The following table collects Debye temperature and elastic constant C33 for 13 crystals of three elements. These are calculated values, obtained with PET-OMat-S using UPET.

```
crystal   structure  elastic Debye temperature (K)  C33 (GPa)
CuAuI2          R3m                          129.2      62.91
SmBiTe       P4/nmm                          187.3      82.74
RbGa6Au4      P-6m2                          187.4      75.75
CoPtTe2       P-3m1                          191.5     180.64
Li6CoBi2      P-62m                          207.5      72.60
Ag2PtIr      P4/mmm                          216.8     190.91
LiGaSe2       I-42d                          245.7      51.86
NiRuGe2      P4/mmm                          265.3     218.85
BaAl3Cu        I4mm                          320.2      70.74
TaVIr2       P4/mmm                          358.1     424.20
FeNi2Pt        R-3m                          370.1     335.70
NbRuB         P-62m                          509.7     288.25
ZrWC2        P4/mmm                          580.9     638.12
```

Among the crystals in the table, ZrWC2 has the highest elastic constant C33 (638.12 GPa), and LiGaSe2 has the lowest elastic constant C33 (51.86 GPa). There is a tendency in the table for the elastic constant C33 to be higher where the Debye temperature is higher.

An exception is LiGaSe2. Its Debye temperature (245.7 K) is higher than that of SmBiTe (187.3 K), while its elastic constant C33 (51.86 GPa) is lower than that of SmBiTe (82.74 GPa). The same kind of exception appears for BaAl3Cu and CoPtTe2. Although the Debye temperature of BaAl3Cu (320.2 K) is higher than that of CoPtTe2 (191.5 K), the elastic constant C33 of BaAl3Cu (70.74 GPa) is lower than that of CoPtTe2 (180.64 GPa).